For 8 crystals that contain calcium, the formation energy, maximum atomic spin moment and mean nearest-neighbour distance were calculated with PBEsol using the unnamed code, and the results are collected below. Keep in mind that the mean atomic mass comes straight from the formula, not from the calculations.

| crystal | formation energy (eV/atom) | max. spin moment of an atom (μB) | mean nearest-neighbour distance (Å) | mean atomic mass (u) |
|---|---|---|---|---|
| SrCaRu2O6 (I-42m) | -1.86 | 0.82 | 2.06 | 42.58 |
| Sr2CaRu3O9 (P4/mmm) | -1.82 | 0.89 | 2.10 | 44.17 |
| Ca2ZrRuO6 (I4/m) | -2.59 | 1.05 | 2.07 | 36.84 |
| CaTiAsBr (Pmm2) | -0.84 | 1.34 | 2.68 | 60.69 |
| BaCaGaRuO6 (F-43m) | -2.03 | 1.55 | 2.11 | 44.42 |
| Ca3VS4 (Pm-3m) | -1.73 | 2.49 | 2.73 | 37.43 |
| CaNdMg4 (F-43m) | -0.08 | 3.59 | 3.24 | 46.92 |
| CaMnPBr (P4/mmm) | -0.63 | 4.23 | 2.65 | 51.47 |

As a rule, the mean nearest-neighbour distance and the formation energy go up together here, though not in every case. Ca3VS4 does not fit this tendency. Its mean nearest-neighbour distance is larger than that of CaMnPBr (2.73 Å against 2.65 Å), yet its formation energy is lower (-1.73 eV/atom against -0.63 eV/atom). Splitting the table helps here: 4 crystals contain oxygen, with a mean formation energy of -2.08 eV/atom, against -0.82 eV/atom for the others. The formation energy ranges from -2.59 eV/atom for Ca2ZrRuO6 up to -0.08 eV/atom for CaNdMg4.

Calculations of this kind do not show whether all of these crystals can actually be made, and some of them exist only on paper.